Calculations with PET-OMat-S in UPET provided the defect formation energy and outward shift of the neighbours of 11 cobalt vacancies, which are listed in the table below.

<table>
<tr><th>crystal</th><th>crystal structure</th><th>defect</th><th>defect formation energy (eV)</th><th>mean outward shift of neighbours (Å)</th></tr>
<tr><td>CoNiSi4</td><td>P4/mmm</td><td>Co vacancy, cell of 23 atoms</td><td>2.956</td><td>-0.014</td></tr>
<tr><td>Co2Ni3Si10</td><td>R-3m</td><td>Co vacancy, cell of 44 atoms</td><td>2.771</td><td>-0.107</td></tr>
<tr><td>TaCo6Mo</td><td>P4/mmm</td><td>Co vacancy (next to 8 Co and 4 Mo), cell of 31 atoms</td><td>2.203</td><td>-0.021</td></tr>
<tr><td>CoSb3</td><td>Im-3</td><td>Co vacancy, cell of 31 atoms</td><td>2.124</td><td>-0.029</td></tr>
<tr><td>TaCo2</td><td>R-3m</td><td>Co vacancy (site 2 of 2), +1% biaxial strain in the (111) plane, cell of 23 atoms</td><td>1.937</td><td>-0.051</td></tr>
<tr><td>CoSbS</td><td>P2_13</td><td>Co vacancy, cell of 23 atoms</td><td>1.917</td><td>0.039</td></tr>
<tr><td>TiNb3Co8</td><td>P-4m2</td><td>Co vacancy (site 1 of 2), cell of 23 atoms</td><td>1.756</td><td>-0.092</td></tr>
<tr><td>Ta2CoNiSi2</td><td>R3m</td><td>Co vacancy, cell of 23 atoms</td><td>1.667</td><td>-0.132</td></tr>
<tr><td>Co2Ir</td><td>Immm</td><td>Co vacancy, +4.5% biaxial strain in the (010) plane, cell of 23 atoms</td><td>1.541</td><td>-0.024</td></tr>
<tr><td>Co2P</td><td>I4/mmm</td><td>Co vacancy, +1.5% biaxial strain in the (001) plane, cell of 23 atoms</td><td>1.377</td><td>0.030</td></tr>
<tr><td>FeCo2WSb2</td><td>Pmma</td><td>Co vacancy (next to 2 Fe, 5 Sb and 4 W), cell of 23 atoms</td><td>-0.084</td><td>-0.026</td></tr>
</table>

The outward shift of the neighbours ranges from -0.132 Å for the Co vacancy in Ta2CoNiSi2 to 0.039 Å for the Co vacancy in CoSbS. Knowing the outward shift of the neighbours of a crystal in this table gives no clear indication of its defect formation energy. Averaged over the 3 crystals that contain silicon, the outward shift of the neighbours is -0.084 Å. For the remaining crystals the mean is -0.022 Å.